**Calculated density, mean nearest-neighbour distance and density of states near the Fermi level of elemental crystals**

For 13 elemental crystals, VASP calculations at the r2SCAN-L level give the density, mean nearest-neighbour distance and density of states near the Fermi level shown below.

```
crystal        density (g/cm³)  mean nearest-neighbour distance (Å)  DOS within 0.2 eV of the Fermi level (states/eV per atom)
Ru (bcc)                 11.80                               2.6435                                                       2.06
Rh (bcc)                 11.77                               2.6617                                                       1.83
Rh (R-3m)                12.14                               2.7002                                                       1.63
Rh (fcc)                 12.18                               2.7070                                                       1.40
Mo (hcp)                  9.87                               2.7540                                                       1.29
Ir (fcc)                 21.95                               2.7396                                                       0.97
Ta (Pm-3n)               16.12                               2.7294                                                       0.83
Ru (hcp)                 12.19                               2.6611                                                       0.83
Sn (I4_1/amd)             7.01                               3.0585                                                       0.48
Li (fcc)                  0.60                               3.0035                                                       0.48
Li (hcp)                  0.58                               3.0315                                                       0.48
Ag (bcc)                 10.03                               2.8518                                                       0.28
Sn (P6_3/mmc)             5.53                               2.8471                                                       0.04
```

As mean nearest-neighbour distance rises, density of states near the Fermi level mostly falls. Rh (fcc) and Ru (hcp) break the pattern. The mean nearest-neighbour distance of Rh (fcc) is larger (2.7070 Å against 2.6611 Å), but its density of states near the Fermi level is higher (1.40 states/eV per atom against 0.83 states/eV per atom). The density of states near the Fermi level is highest for Ru (bcc), at 2.06 states/eV per atom, and lowest for Sn (P6_3/mmc), at 0.04 states/eV per atom. The mean nearest-neighbour distance of Rh (bcc) (2.6617 Å) is close to that of Ru (hcp) (2.6611 Å). Their densities of states near the Fermi level, 1.83 states/eV per atom and 0.83 states/eV per atom, are not. For the 3 crystals that contain rhodium, the mean density of states near the Fermi level comes to 1.62 states/eV per atom. The remaining crystals give 0.77 states/eV per atom.